## Crystals that contain mercury: calculated bulk modulus, mean nearest-neighbour distance and shear modulus

Calculations with PET-OMAD-S, run in UPET 0.3.1, gave the bulk modulus, mean nearest-neighbour distance and shear modulus of 10 crystals that contain mercury, which are listed in the table.

```json
[
  {"crystal": "BeHg4Te4Se", "structure": "R3m", "bulk modulus (GPa)": 45, "mean nearest-neighbour distance (Å)": 2.6509, "shear modulus (GPa)": 13.2},
  {"crystal": "Hg6TeSe3S2", "structure": "C2", "bulk modulus (GPa)": 50, "mean nearest-neighbour distance (Å)": 2.5937, "shear modulus (GPa)": 13.2},
  {"crystal": "NaHgP", "structure": "P6_3mc", "bulk modulus (GPa)": 32, "mean nearest-neighbour distance (Å)": 2.6168, "shear modulus (GPa)": 16.4},
  {"crystal": "AgHgTeI", "structure": "Pmma", "bulk modulus (GPa)": 19, "mean nearest-neighbour distance (Å)": 2.7412, "shear modulus (GPa)": 6.5},
  {"crystal": "Mg2Cd2HgTe5", "structure": "R3m", "bulk modulus (GPa)": 38, "mean nearest-neighbour distance (Å)": 2.7990, "shear modulus (GPa)": 10.6},
  {"crystal": "Li2HgI4", "structure": "P-42m", "bulk modulus (GPa)": 11, "mean nearest-neighbour distance (Å)": 2.7462, "shear modulus (GPa)": 4.5},
  {"crystal": "MgHg4Te4Se", "structure": "R3m", "bulk modulus (GPa)": 42, "mean nearest-neighbour distance (Å)": 2.7611, "shear modulus (GPa)": 10.5},
  {"crystal": "Mg4ZnHgSe2S4", "structure": "Cm", "bulk modulus (GPa)": 55, "mean nearest-neighbour distance (Å)": 2.4393, "shear modulus (GPa)": 16.6},
  {"crystal": "ZnHgSnSeS3", "structure": "P1", "bulk modulus (GPa)": 31, "mean nearest-neighbour distance (Å)": 2.3880, "shear modulus (GPa)": 17.3},
  {"crystal": "Mg2CdHgSe4", "structure": "Pmm2", "bulk modulus (GPa)": 48, "mean nearest-neighbour distance (Å)": 2.5890, "shear modulus (GPa)": 13.1}
]
```

The largest mean nearest-neighbour distance in the table was found for Mg2Cd2HgTe5 (2.7990 Å), the smallest mean nearest-neighbour distance for ZnHgSnSeS3 (2.3880 Å). Across the table, the mean nearest-neighbour distance was generally smaller for crystals whose shear modulus was higher. NaHgP did not follow this tendency. Its shear modulus was higher than that of Mg2CdHgSe4 (16.4 GPa against 13.1 GPa), yet its mean nearest-neighbour distance was larger, at 2.6168 Å against 2.5890 Å. Another exception was found for Mg2Cd2HgTe5 and AgHgTeI. Although the shear modulus of Mg2Cd2HgTe5 was higher (10.6 GPa, compared with 6.5 GPa for AgHgTeI), its mean nearest-neighbour distance of 2.7990 Å was larger than the 2.7412 Å of AgHgTeI.

Whether all of these crystals can be made was not settled by these calculations. Some of them exist only on paper.